## Calculated volume per atom, minimum direct gap and formation energy for crystals that contain barium

The following table gives the volume per atom, minimum direct gap and formation energy for 15 crystals that contain barium. These values come from PBEsol calculations carried out in VASP 6.6.1.

```
crystal        structure  volume per atom (Å³)  minimum direct gap (eV)  formation energy (eV/atom)
Ba2PbP2           Cmc2_1                31.242                      0.6                       -0.77
BaSnPCl              R3m                30.857                      1.1                       -1.15
BaTi2SnO7           Imma                12.335                      1.1                       -2.64
BaHfS3            I4/mcm                23.710                      1.2                       -1.91
Ba2NbBiO6           I4/m                15.465                      2.2                       -2.60
BaHfAl2O6         P2_1/m                13.686                      2.3                       -2.95
BaSr3O4            Pm-3m                17.958                      2.3                       -2.75
Ba3ZrTi2O9          Cmm2                13.505                      2.4                       -3.28
Ba2ZrTiO6           P4mm                13.808                      2.4                       -3.31
BaPbC2S2N2Cl2         Pm                21.364                      2.9                       -0.70
BaSiN2              Cmce                15.144                      3.0                       -1.29
BaPS3             P2_1/c                24.960                      3.1                       -1.23
BaCaScNbO6            R3                13.118                      3.3                       -3.23
BaSr2TiWO8           R3m                15.533                      3.5                       -2.88
BaSnF6              R-3m                14.973                      4.9                       -3.10
```

The volume per atom mostly increases together with the formation energy. BaTi2SnO7 departs from this trend. Its formation energy is higher than that of Ba2ZrTiO6 (-2.64 eV/atom against -3.31 eV/atom), yet its volume per atom is smaller (12.335 Å³ against 13.808 Å³). Of the crystals in the table, BaPbC2S2N2Cl2 has the highest formation energy (-0.70 eV/atom) and Ba2ZrTiO6 the lowest formation energy (-3.31 eV/atom).